### Crystals that contain scandium compared by band gaps

Using VASP with HSE06, we computed the band gaps of 10 crystals that contain scandium. The table summarizes the results. All crystal structures used here come from an earlier relaxation with PBEsol. The mean atomic mass column is taken from the formulas rather than computed.

| crystal | structure | mean atomic mass (u) | band gap (eV) |
|---|---|---|---|
| SrSc2PbO6 | P4/mmm | 48.07 | 0.00 |
| Sc2CuO4 | I4/mmm | 31.06 | 0.00 |
| YSc4AlN6 | Pm | 31.65 | 1.16 |
| ScAlInN3 | I4mm | 38.13 | 1.95 |
| YScF6 | Fm-3m | 30.98 | 9.41 |
| LaYSc2O6 | P3m1 | 41.37 | 4.97 |
| ScV4N5 | P4/mmm | 31.88 | 0.00 |
| Sc5InN6 | C2/m | 35.30 | 1.53 |
| ScInN2 | C2/m | 46.95 | 2.60 |
| ScAl2BiO6 | R3 | 40.39 | 4.20 |

Taken as a group, the 3 crystals that contain yttrium have a mean band gap of 5.18 eV, while the others have one of 1.47 eV. For these crystals, knowing the band gap says little about the mean atomic mass. Some of these crystals exist only on paper, and calculations like these cannot tell which ones can be made.